Crystals that contain germanium: densities of states near the Fermi level

For 7 crystals that contain germanium, densities of states near the Fermi level were calculated with LDA in VASP 6.6.1 and are tabulated below. Before these calculations, each structure was relaxed with PBEsol. The column of mean atomic mass follows directly from each formula.

| crystal | structure | mean atomic mass (u) | DOS within 0.2 eV of the Fermi level (states/eV per atom) |
|---|---|---|---|
| Si5Ge4C | R3m | 44 | 0.099 |
| WSiGe | Cmcm | 95 | 0.156 |
| NiPdGe2 | Pmn2_1 | 78 | 0.308 |
| HfNiSiGe | Pmn2_1 | 84 | 0.329 |
| CoAgGe2 | Pmn2_1 | 78 | 0.399 |
| TiNiGe2 | Pmn2_1 | 63 | 0.421 |
| Co3NiSiGe | P3m1 | 56 | 0.935 |

Extremes of density of states near the Fermi level: Co3NiSiGe at 0.935 states/eV per atom and Si5Ge4C at 0.099 states/eV per atom. Here the mean atomic mass does not follow the density of states near the Fermi level in any evident way. The mean density of states near the Fermi level is 0.498 states/eV per atom for the 4 crystals that contain nickel and 0.218 states/eV per atom for all others.